For 12 crystals of four elements we have calculated the band gap and effective electron mass with r2SCAN, using VASP, and the results are collected in the following table.

| crystal | structure | band gap (eV) | electron mass (mₑ) |
|---|---|---|---|
| Cd4Hg2Se3S3 | P3m1 | 0.37 | 0.06 |
| Al2Ga3InAs6 | Pm | 1.03 | 0.08 |
| Mg5HgSe2S4 | Cm | 2.06 | 0.26 |
| Li2NbBiO6 | Fm-3m | 1.44 | 0.27 |
| Ba2TiPbO6 | Pmm2 | 0.62 | 0.29 |
| HfSi2SnO8 | Imm2 | 3.73 | 0.36 |
| Zr2SiGeO8 | Pmmm | 1.94 | 0.43 |
| Si5Ge2PbC4 | R3 | 0.33 | 0.55 |
| Ag2GePbTe4 | Ama2 | 0.82 | 0.73 |
| KNiPS4 | P4_2/mnm | 1.19 | 1.04 |
| Ba2ZnWO6 | Fm-3m | 3.40 | 1.52 |
| Mg3FeSi2O8 | Pmc2_1 | 1.17 | 2.87 |

Comparing the effective electron mass with the band gap, we find no clear pattern connecting the two for these crystals. Of the crystals in the table, Mg3FeSi2O8 has the largest effective electron mass, 2.87 mₑ, and Cd4Hg2Se3S3 the smallest, 0.06 mₑ.